## Crystals of three elements: density, minimum direct gap and effective electron mass

The table lists 16 crystals of three elements together with their density, minimum direct gap and effective electron mass, as calculated with rSCAN in VASP.

| crystal | structure | density (g/cm³) | minimum direct gap (eV) | electron mass (mₑ) |
|---|---|---|---|---|
| Zr2Hf3O10 | I4/mmm | 9.1 | 4.0 | 1.05 |
| Hf3Ti2O10 | I4/mmm | 8.7 | 1.8 | 2.14 |
| Tl3AsSe3 | R3m | 7.3 | 1.0 | 0.34 |
| Zr3HfO8 | P-4m2 | 7.2 | 4.7 | 0.89 |
| CdSnO3 | R-3 | 7.1 | 1.9 | 0.20 |
| Ba4CdO5 | I4/m | 6.3 | 2.6 | 0.42 |
| La5AlO9 | P3m1 | 6.3 | 3.3 | 0.91 |
| ZrSnO3 | P4mm | 6.0 | 2.4 | 0.34 |
| CdPbTe2 | P3m1 | 5.8 | 1.6 | 0.33 |
| La2SO2 | P-3m1 | 5.8 | 3.6 | 0.98 |
| AlGa2Sb3 | Imm2 | 5.0 | 0.8 | 0.05 |
| SrGa2Se4 | Cccm | 4.7 | 2.3 | 0.37 |
| BSbO4 | I-4 | 4.2 | 3.7 | 0.58 |
| Al4SbAs3 | P-43m | 3.9 | 1.1 | 0.19 |
| AlHO2 | Pnma | 3.4 | 6.7 | 0.41 |
| Na2PdC2 | P-3m1 | 3.3 | 1.1 | 0.23 |

Of the crystals in the table, Hf3Ti2O10 has the largest effective electron mass, at 2.14 mₑ, and AlGa2Sb3 the smallest, at 0.05 mₑ. As a rough rule here, the larger the effective electron mass, the larger the minimum direct gap. A case that breaks the pattern is Hf3Ti2O10 next to AlHO2. Its effective electron mass is larger, 2.14 mₑ compared with 0.41 mₑ, and still its minimum direct gap is smaller, 1.8 eV compared with 6.7 eV. A further exception is Tl3AsSe3 compared with CdSnO3. Although the effective electron mass of Tl3AsSe3 is larger (0.34 mₑ versus 0.20 mₑ), its minimum direct gap is smaller (1.0 eV versus 1.9 eV).